**Computed Debye temperature and shear modulus of crystals of three elements**

For 17 crystals of three elements we computed the Debye temperature and shear modulus at the PBEsol level in the unnamed plane-wave code. The results are given in the following table.

| crystal | elastic Debye temperature (K) | shear modulus (GPa) |
|---|---|---|
| GaCuO2 (P6_3/mmc) | 474 | 62 |
| Al5Sb3P2 (R3m) | 341 | 34 |
| ZrTaGe2 (R-3m) | 320 | 60 |
| NaAuO (Cmme) | 124 | 7 |
| BaTiS4 (C2/c) | 220 | 13 |
| TaAgS3 (R3c) | 202 | 17 |
| HfTiN2 (P4/nmm) | 625 | 173 |
| TaNbAl6 (Cmmm) | 573 | 110 |
| GaBP2 (Cm) | 626 | 86 |
| Ta2GaC (R3m) | 427 | 128 |
| In4Se5S (P1) | 171 | 13 |
| Y2Ni3S2 (R-3m) | 348 | 43 |
| SnSiO4 (Pnc2) | 595 | 87 |
| BaAlSi (P-6m2) | 345 | 39 |
| LiNbO3 (R3c) | 564 | 65 |
| TaAl2Ru (I-4m2) | 356 | 64 |
| Zr3GeO8 (Cmmm) | 622 | 101 |

Broadly speaking, the crystals whose Debye temperature is higher are also the ones whose shear modulus is higher. For GaBP2 against Ta2GaC it works the other way: the higher Debye temperature belongs to GaBP2 (626 K against 427 K), but the shear modulus of GaBP2 is lower (86 GPa against 128 GPa). HfTiN2 and GaBP2 have nearly the same Debye temperature (625 K and 626 K), but clearly different shear moduli: 173 GPa for HfTiN2 and 86 GPa for GaBP2. The 4 crystals that contain sulfur have a mean shear modulus of 22 GPa, compared with 78 GPa for the others. The highest shear modulus in the table belongs to HfTiN2 (173 GPa), and the lowest to NaAuO (7 GPa).